This section collects volume per atom, bulk modulus, Poisson's ratio and Debye temperature for 9 crystals of space group Pm that contain oxygen. The values are results of SevenNet-0 calculations carried out with SevenNet.

<table>
<tr><th>crystal</th><th>volume per atom (Å³)</th><th>bulk modulus (GPa)</th><th>Poisson's ratio</th><th>elastic Debye temperature (K)</th></tr>
<tr><td>GdY3Al4O12</td><td>10.53</td><td>184</td><td>0.275</td><td>625</td></tr>
<tr><td>ZrHfGe2O8</td><td>11.71</td><td>97</td><td>0.286</td><td>400</td></tr>
<tr><td>Mg2AlGaIn2O8</td><td>11.79</td><td>147</td><td>0.333</td><td>485</td></tr>
<tr><td>GdY3Ti4O12</td><td>11.81</td><td>166</td><td>0.344</td><td>468</td></tr>
<tr><td>Li8H6BrClO6</td><td>11.96</td><td>18</td><td>0.253</td><td>360</td></tr>
<tr><td>MgZn6CdO8</td><td>12.91</td><td>125</td><td>0.368</td><td>374</td></tr>
<tr><td>Cd2SeSO8</td><td>13.74</td><td>53</td><td>0.331</td><td>289</td></tr>
<tr><td>CaZn2CdO4</td><td>14.43</td><td>81</td><td>0.378</td><td>287</td></tr>
<tr><td>BaTiSO2</td><td>18.33</td><td>64</td><td>0.309</td><td>314</td></tr>
</table>

There is a general tendency for the Debye temperature to be lower in crystals whose volume per atom is larger. An exception is found in Mg2AlGaIn2O8 and ZrHfGe2O8. The volume per atom is 11.79 Å³ for Mg2AlGaIn2O8 and 11.71 Å³ for ZrHfGe2O8, so Mg2AlGaIn2O8 has the larger volume per atom, while its Debye temperature, 485 K, is higher than that of ZrHfGe2O8, 400 K. At the upper end of the volume per atom column stands BaTiSO2 with 18.33 Å³. At the lower end stands GdY3Al4O12 with 10.53 Å³.